**Table of outward shift of the neighbours, defect formation energy, maximum shift of a host atom and maximum gap near the Fermi level for point defects in crystals that contain nitrogen**

Below are the outward shift of the neighbours, defect formation energy, maximum shift of a host atom and maximum gap near the Fermi level for 15 point defects in crystals that contain nitrogen. I obtained every value from PBE calculations run in the unnamed plane-wave code.

```
crystal     crystal structure                                                     defect  mean outward shift of neighbours (Å)  defect formation energy (eV)  max. shift of a host atom (Å)  max. gap near the Fermi level (eV)
Ge2SiN4                   R3m                  N vacancy (site 3 of 4), cell of 27 atoms                                   0.0                           3.3                          0.033                                 0.8
ZnAl6SiN8                  Pm                  N vacancy (site 6 of 6), cell of 31 atoms                                   0.0                           5.8                          0.079                                 2.2
Si2GeN4                 I-42d                        Si-on-Ge antisite, cell of 28 atoms                                  -0.1                          -2.3                          0.096                                 3.1
Ge3N4                  P6_3/m                  N vacancy (site 2 of 2), cell of 27 atoms                                  -0.1                           2.3                          0.117                                 0.4
Ti2N2O                 Cmc2_1                                N vacancy, cell of 29 atoms                                   0.0                           3.8                          0.154                                 1.0
Si3Ge3N8                 Imm2                  N vacancy (site 1 of 4), cell of 27 atoms                                   0.0                           3.6                          0.165                                 0.7
Si9Ge3N16                  P1                 N vacancy (site 3 of 16), cell of 27 atoms                                   0.0                           5.3                          0.166                                 1.5
AlGaIn5N7                 R3m                  N vacancy (site 4 of 7), cell of 41 atoms                                   0.0                           1.3                          0.191                                 0.3
Sc3InN4                  C2/m                 Sc vacancy (site 1 of 4), cell of 31 atoms                                   0.2                           8.7                          0.193                                 1.3
AlIn2N3                Cmc2_1        N vacancy (next to 2 Al and 2 In), cell of 23 atoms                                   0.0                           2.8                          0.216                                 1.0
Sc5In2N7                 C2/m        N vacancy (next to 1 In and 5 Sc), cell of 41 atoms                                   0.1                           2.7                          0.236                                 0.6
Zr3N4                   Fd-3m                 Zr vacancy (6-fold site), cell of 27 atoms                                   0.2                           7.3                          0.239                                 0.7
Al3Ga2InN6               P3m1                        Al-on-In antisite, cell of 48 atoms                                  -0.2                          -3.6                          0.246                                 1.8
AlGaInN3                   Cm  N vacancy (next to 1 Al, 1 Ga and 2 In), cell of 35 atoms                                   0.0                           2.3                          0.277                                 1.8
LiSiNO                 Pca2_1                        Li-on-Si antisite, cell of 32 atoms                                   0.2                           8.5                          0.322                                 4.7
```

As far as I can see, the defect formation energy tends to follow the outward shift of the neighbours: where the outward shift of the neighbours is larger, the defect formation energy is usually higher too. The trend does not hold for the N vacancy in Sc5In2N7 and the N vacancy in ZnAl6SiN8. Although the outward shift of the neighbours of the N vacancy in Sc5In2N7 is larger (0.1 Å compared with 0.0 Å), its defect formation energy of 2.7 eV is lower than the 5.8 eV of the N vacancy in ZnAl6SiN8. Each defect here is neutral, and its energy assumes that atoms are exchanged with the pure elements.